For 11 crystals that contain carbon, the minimum direct gaps were calculated with HSE06@PBE. The calculations were done in GPAW. The table shows the results. Before these calculations, all structures were relaxed with PBEsol. The mean atomic mass depends only on the chemical formula. It is therefore not a calculated property.

| crystal | structure | minimum direct gap (eV) | mean atomic mass (u) |
|---|---|---|---|
| GeC | R-3m | 2.6 | 42.32 |
| Cs2LiIrC6N6 | Fm-3m | 7.1 | 38.82 |
| Sn2CO6 | C222 | 3.6 | 38.38 |
| CdCO3 | R-3c | 5.5 | 34.48 |
| Si5Ge2C3 | C2 | 1.2 | 32.17 |
| SrCN2 | R-3m | 5.4 | 31.91 |
| Ge3CO8 | C2 | 5.4 | 29.82 |
| Al8C4S3O | R3m | 1.3 | 23.50 |
| MgCO3 | R-3c | 7.7 | 16.86 |
| MgC2 | I4/mmm | 4.7 | 16.11 |
| KBC7 | Amm2 | 0.7 | 14.89 |

The mean atomic mass does not show a clear connection to the minimum direct gap here.